For 6 nitrogen-doped crystals, the change in volume per atom and distance to the site's neighbours were calculated with PBE using VASP. The results are tabulated below.

```
crystal  crystal structure                     defect  change in volume (%)  mean distance to neighbours (Å)
K2O                    P-3  N-doped, cell of 27 atoms                  3.76                           3.1178
LaZnSbO             P4/nmm  N-doped, cell of 32 atoms                  1.59                           2.3596
Li4SeS                R-3m  N-doped, cell of 24 atoms                 -5.02                           2.2835
MgZnO2               P-4m2  N-doped, cell of 32 atoms                  0.58                           2.0233
TaNbO5                P2/m  N-doped, cell of 28 atoms                  0.57                           1.9431
Rb2PtC2              P-3m1  N-doped, cell of 30 atoms                  0.38                           1.2205
```

The largest change in volume per atom in the table was found for N-doped K2O, at 3.76 %. The smallest change in volume per atom was that of N-doped Li4SeS, at -5.02 %. The table showed a tendency for the change in volume per atom to be larger in crystals whose distance to the site's neighbours was larger. N-doped Li4SeS and N-doped TaNbO5 were one exception. Although N-doped Li4SeS had the larger distance to the site's neighbours (2.2835 Å, against 1.9431 Å for N-doped TaNbO5), its change in volume per atom of -5.02 % was smaller than the 0.57 % of N-doped TaNbO5.